# Films that contain nickel: work function and net spin moment per atom

We list 9 films that contain nickel in the table below. Each row shows the work function and net spin moment per atom of one crystal. These values were computed with PBE in GPAW.

```
crystal,crystal structure,film,work function (eV),net moment per atom (μB)
Co2NiIr(110),Pmmm,4.2 Å,5.091,1.2
Ta5Fe4Ni6(110),–,"11 Å, Fe at the surface",4.947,0.4
Co3NiCu2(100),C2/m,4.1 Å,4.909,1.0
FeNi(101),–,"8 Å, Fe at the surface",4.891,1.7
Al3CoNi2(010),Cmmm,12.3 Å,4.854,0.0
Fe3Co2Ni(110),P4/mmm,8.1 Å,4.782,2.1
AlCoNi(110),half-Heusler,9.7 Å,4.572,0.4
Fe2Ni3(100),–,"7 Å, Ni at the surface",4.526,1.5
VNi2Cu3(111),–,"13 Å, V at the surface",4.084,0.3
```

Co2NiIr(110) has the largest work function in the table, at 5.091 eV. VNi2Cu3(111) has the smallest, at 4.084 eV. Sorting these crystals by net spin moment per atom gives no clear pattern in the work function.